The following table gives the minimum direct gap, ionisation energy and mean nearest-neighbour distance of 6 sheets that contain bismuth. Every value in it was calculated with PBE+D3 in SIESTA 5.4.2.

```
crystal               form  minimum direct gap (eV)  ionisation energy (eV)  mean nearest-neighbour distance (Å)
Bi2Sb2Te3Se3      2 layers                    0.447                    5.10                                2.942
BiSbTe3       single layer                    1.077                    5.21                                3.095
LaBiS2O       single layer                    0.918                    5.26                                2.540
Bi2Te2Se      single layer                    1.292                    5.44                                3.085
Bi2S3         single layer                    1.492                    6.43                                2.816
CdBiClO2          2 layers                    3.066                    6.78                                2.278
```

Of the crystals in the table, CdBiClO2 has the largest minimum direct gap (3.066 eV) and Bi2Sb2Te3Se3 the smallest (0.447 eV). On the whole, crystals with a higher ionisation energy also have a larger minimum direct gap, though the rule is not strict. I would point to LaBiS2O and BiSbTe3 as a case that goes against this. Although LaBiS2O has the higher ionisation energy (5.26 eV, compared with 5.21 eV), its minimum direct gap (0.918 eV) is smaller than that of BiSbTe3 (1.077 eV). Of the crystals in the table, 3 contain tellurium. Their mean minimum direct gap is 0.939 eV, against 1.825 eV for the remaining ones.